Calculated volume per atom and band gap of crystals that contain yttrium

Listed below are 10 crystals that contain yttrium with their volume per atom and band gap, calculated in VASP at the PBEsol level. The calculations do not determine the mean atomic mass, which the formula gives.

| crystal | structure | volume per atom (Å³) | band gap (eV) | mean atomic mass (u) |
|---|---|---|---|---|
| Cs2YAgI6 | Fm-3m | 41.8 | 2.4 | 122 |
| La3YSe4 | Pm-3m | 26.3 | 0.0 | 103 |
| Y4Mg2Ge3Sb | Amm2 | 22.6 | 0.0 | 74 |
| Y2CdS4 | spinel | 24.7 | 1.0 | 60 |
| YScIn2N4 | P2/m | 12.6 | 1.8 | 52 |
| Y4GaN5 | R3m | 16.6 | 0.9 | 50 |
| YGa5N6 | P2/m | 10.3 | 0.0 | 43 |
| Y2Sc2AlN5 | Cm | 12.1 | 0.4 | 36 |
| Li2YInO4 | I-4m2 | 11.5 | 2.6 | 35 |
| YScAl4N6 | Pm | 9.9 | 1.2 | 27 |

Of all entries, Cs2YAgI6 has the largest volume per atom (41.8 Å³) and YScAl4N6 the smallest volume per atom (9.9 Å³). In most cases, a larger volume per atom goes with a higher mean atomic mass.

Compared with Y4Mg2Ge3Sb, Y2CdS4 has a larger volume per atom (24.7 Å³ against 22.6 Å³) but a mean atomic mass that is lower (60 u against 74 u). This pair runs against the tendency. The 5 crystals that contain nitrogen have a mean volume per atom of 12.3 Å³, the others a mean of 25.4 Å³.